### Substitution energy and density of states near the Fermi level across a set of point defects in crystals that contain silicon

The 8 point defects in crystals that contain silicon in the following table are characterised by their substitution energy and density of states near the Fermi level, each value being the result of a calculation with PBE in Quantum ESPRESSO 7.5.

<table>
<tr><th>crystal</th><th>crystal structure</th><th>defect</th><th>substitution energy (eV)</th><th>DOS within 0.4 eV of the Fermi level (states/eV per atom)</th></tr>
<tr><td>Ti3SiC2</td><td>P6_3/mmc</td><td>Ge-doped, cell of 48 atoms</td><td>-0.079</td><td>0.31</td></tr>
<tr><td>CoNiSi4</td><td>P4/mmm</td><td>Ru-doped, cell of 24 atoms</td><td>0.686</td><td>0.24</td></tr>
<tr><td>MoSiC2</td><td>P6_3mc</td><td>Al-doped, cell of 32 atoms</td><td>0.221</td><td>0.45</td></tr>
<tr><td>CoSi2</td><td>fluorite</td><td>Pt-doped, cell of 24 atoms</td><td>0.054</td><td>0.32</td></tr>
<tr><td>Si3C</td><td>R3m</td><td>P-doped, cell of 28 atoms</td><td>-0.182</td><td>0.20</td></tr>
<tr><td>BaSi2</td><td>CdI2 type</td><td>La-doped, cell of 27 atoms</td><td>-0.432</td><td>0.36</td></tr>
<tr><td>CoNi3Si8</td><td>P4/mmm</td><td>Al-doped, cell of 48 atoms</td><td>2.681</td><td>0.25</td></tr>
<tr><td>TiTaSi4</td><td>Amm2</td><td>Ga-doped, cell of 30 atoms</td><td>-0.094</td><td>0.39</td></tr>
</table>

Of the crystals listed, Al-doped MoSiC2 has the highest density of states near the Fermi level, 0.45 states/eV per atom, and P-doped Si3C the lowest, at 0.20 states/eV per atom. The substitution energy and the density of states near the Fermi level of these crystals do not appear to be related in any clear way. Grouping the crystals shows a mean density of states near the Fermi level of 0.27 states/eV per atom for the 3 that contain cobalt, set against 0.34 states/eV per atom for all the others. Only neutral defects are treated, and each energy is for atoms exchanged with the pure elements.